Below are the change in volume per atom and substitution energy of 19 tungsten-doped crystals. All values come from calculations with SevenNet-l3i5 in SevenNet 0.13.0.

| crystal | crystal structure | defect | change in volume (%) | substitution energy (eV) |
|---|---|---|---|---|
| HfMoN2 | P-6m2 | W-doped, cell of 36 atoms | -0.760 | 4.0 |
| ZrTiN2 | R-3m | W-doped, cell of 28 atoms | -1.477 | 3.6 |
| HfTa2C3 | P-3m1 | W-doped, cell of 24 atoms | -1.456 | 2.7 |
| Hf8CN4 | R-3m | W-doped, cell of 52 atoms | -0.883 | 2.4 |
| TiGa5Co | P4/mmm | W-doped, cell of 28 atoms | -0.505 | 2.3 |
| Zr4Co7Si6 | Im-3m | W-doped, cell of 34 atoms | -1.772 | 1.9 |
| TaNb2C3 | P2/m | W-doped, cell of 24 atoms | -0.436 | 1.6 |
| NaFeAs | P4/nmm | W-doped, cell of 24 atoms | 0.332 | 1.5 |
| Ti3PtSi4 | Pm | W-doped, cell of 32 atoms | -0.235 | 1.1 |
| TaNb2CN2 | P-6m2 | W-doped, cell of 24 atoms | -0.807 | 1.1 |
| MoGe2 | I4/mmm | W-doped, +1% biaxial strain in the (001) plane, cell of 27 atoms | 0.000 | 0.6 |
| MoAs | P6_3/mmc | W-doped, cell of 32 atoms | 0.106 | 0.6 |
| MoSi2 | I4/mmm | W-doped, cell of 27 atoms | 0.087 | 0.5 |
| TaMoCN | P3m1 | W-doped, cell of 32 atoms | -0.174 | 0.4 |
| TiMoN2 | P-6 | W-doped, cell of 36 atoms | -0.005 | 0.2 |
| MoB | Cmcm | W-doped, cell of 28 atoms | 0.044 | 0.2 |
| Co3Mo | P6_3/mmc | W-doped, cell of 24 atoms | 0.156 | -0.2 |
| MnAlFe2 | Heusler | W-doped, cell of 32 atoms | 0.502 | -0.2 |
| NbMoN2 | P-3m1 | W-doped, cell of 32 atoms | 0.568 | -1.3 |

Among these crystals, W-doped HfMoN2 has the highest substitution energy, at 4.0 eV, while W-doped NbMoN2 has the lowest, at -1.3 eV. The substitution energy and the change in volume per atom tend to move in opposite directions: crystals with a higher substitution energy mostly show a smaller change in volume per atom.

The tendency does not hold for W-doped NaFeAs and W-doped TaMoCN. Of the two, W-doped NaFeAs has the higher substitution energy (1.5 eV against 0.4 eV), while its change in volume per atom is larger: 0.332 % against -0.174 %. Of the entries, 3 contain hafnium, and their mean substitution energy is 3.0 eV, compared with 0.9 eV for the remaining crystals.